Calculations with PBE in Elk 10.4.9 were carried out for 15 crystals that contain scandium. The table gives the resulting band gaps. Mean atomic masses are included for reference. They follow from the formula and are not outputs of the calculations.

| crystal | structure | band gap (eV) | mean atomic mass (u) |
|---|---|---|---|
| ScN | rock salt | 0.000 | 29 |
| ScAgSe2 | P4/mmm | 0.000 | 78 |
| ScS | rock salt | 0.000 | 39 |
| ScNiBi | half-Heusler | 0.192 | 104 |
| ScAgSe2 | I4_1/amd | 0.275 | 78 |
| Sc3In2N5 | I4/mmm | 0.381 | 43 |
| Sc2GaInN4 | Cmmm | 0.410 | 41 |
| Sc2AlN3 | Immm | 0.522 | 26 |
| Sc2InN3 | I4/mmm | 0.585 | 41 |
| Sc4AlGaN6 | Pmmm | 0.697 | 30 |
| ScAlN2 | P4/mmm | 0.749 | 25 |
| YSc2InN4 | Cmmm | 0.794 | 44 |
| Sc2GaN3 | Immm | 0.884 | 34 |
| Sc2AlInN4 | Cmmm | 0.951 | 36 |
| LaScO3 | P3m1 | 3.481 | 46 |

The band gap and the mean atomic mass do not appear to be related in any systematic way here.